Calculations with r2SCAN in GPAW supplied the band gaps of the 8 crystals that contain bismuth shown in the table. Before these calculations, the structures had been relaxed using PBEsol. The mean atomic mass is not a calculated result but follows directly from the chemical formula.

| crystal | structure | mean atomic mass (u) | band gap (eV) |
|---|---|---|---|
| PtBi2 | Pa-3 | 204.35 | 0.000 |
| HgGeBi2 | P3m1 | 172.79 | 0.000 |
| Li3In2Bi2 | C2/m | 95.49 | 0.000 |
| CuBiPCl | Pmn2_1 | 84.74 | 0.615 |
| WBi2O6 | Aea2 | 77.53 | 2.079 |
| MgTiBi2S6 | R3 | 68.25 | 1.023 |
| Li3Bi | Fm-3m | 57.45 | 0.781 |
| Al2Ga5BiO12 | R3 | 40.18 | 2.575 |

A larger band gap tends to go with a lower mean atomic mass, although not in every case. WBi2O6 has a larger band gap than Li3Bi (2.079 eV against 0.781 eV), yet its mean atomic mass is higher, at 77.53 u against 57.45 u.